### Longitudinal speed of sound, elastic constant C11, transverse speed of sound and bulk modulus for a set of crystals that contain ruthenium

This table summarizes calculated values of longitudinal speed of sound, elastic constant C11, transverse speed of sound and bulk modulus for 10 crystals that contain ruthenium. Each value comes from PET-MAD-S 1.6, as implemented in UPET 0.3.1.

| crystal | longitudinal speed of sound (km/s) | C11 (GPa) | transverse speed of sound (km/s) | bulk modulus (GPa) |
|---|---|---|---|---|
| Al2NiRu (Heusler) | 6.8 | 297.22 | 3.941 | 185.33 |
| RuWN (P4/nmm) | 5.9 | 642.61 | 2.884 | 336.84 |
| Al6Cu2Ru (P-3m1) | 6.2 | 173.08 | 3.314 | 104.85 |
| YHfRu2 (P4/mmm) | 4.6 | 300.99 | 2.373 | 142.15 |
| Ru4GeSn3 (R3) | 4.6 | 227.50 | 2.446 | 139.94 |
| RuWC (R3m) | 5.9 | 447.83 | 2.969 | 323.89 |
| AuRu (WC type) | 4.0 | 249.42 | 1.548 | 209.15 |
| Zr2RuC (P6_3/mmc) | 6.1 | 304.10 | 3.344 | 174.77 |
| RuSi (P2_13) | 5.6 | 219.58 | 2.924 | 162.17 |
| HfRuTe (half-Heusler) | 4.4 | 228.39 | 2.172 | 142.90 |

The highest bulk modulus in the table belongs to RuWN (336.84 GPa), and the lowest to Al6Cu2Ru (104.85 GPa). On the whole, the elastic constant C11 is higher where the bulk modulus is higher, although the trend is not strict. Not every pair follows this pattern. Although AuRu has a higher bulk modulus than YHfRu2, 209.15 GPa versus 142.15 GPa, its elastic constant C11 of 249.42 GPa is lower than that of YHfRu2, which is 300.99 GPa.